Results for crystals of space group Pm-3m that contain silicon: heat capacity at 300 K, Poisson's ratio and Grüneisen parameter

We calculated the heat capacity at 300 K, Poisson's ratio and Grüneisen parameter of 9 crystals of space group Pm-3m that contain silicon with PBEsol in VASP. The table reports the results.

```
crystal   isobaric heat capacity at 300 K (J/(K·mol of atoms))  Poisson's ratio  Grüneisen parameter at 300 K
Mg8SiGe3                                                  23.4           0.1852                           1.4
NiIr3Si8                                                  22.2           0.3841                           1.7
Mg8SiSn3                                                  23.8           0.2392                           1.4
Mg8Si3Pb                                                  23.3           0.2072                           1.4
Ni3IrSi8                                                  21.8           0.3311                           1.7
Mg8Si3Ge                                                  23.0           0.1879                           1.4
Mg8Si3Sn                                                  23.2           0.2051                           1.4
Co3NiSi8                                                  21.5           0.3181                           1.7
Mg8SiPb3                                                  24.0           0.2484                           1.5
```

Among these crystals, NiIr3Si8 reaches the highest Poisson's ratio. The crystal with the lowest Poisson's ratio is Mg8SiGe3. Crystals with a larger Grüneisen parameter tend to have a higher Poisson's ratio as well. For the 3 crystals that contain nickel, the mean Poisson's ratio is 0.3444. It is 0.2122 for all other crystals. Down the group, the Poisson's ratio increases without interruption: Mg8Si3Ge 0.1879, Mg8Si3Sn 0.2051, Mg8Si3Pb 0.2072.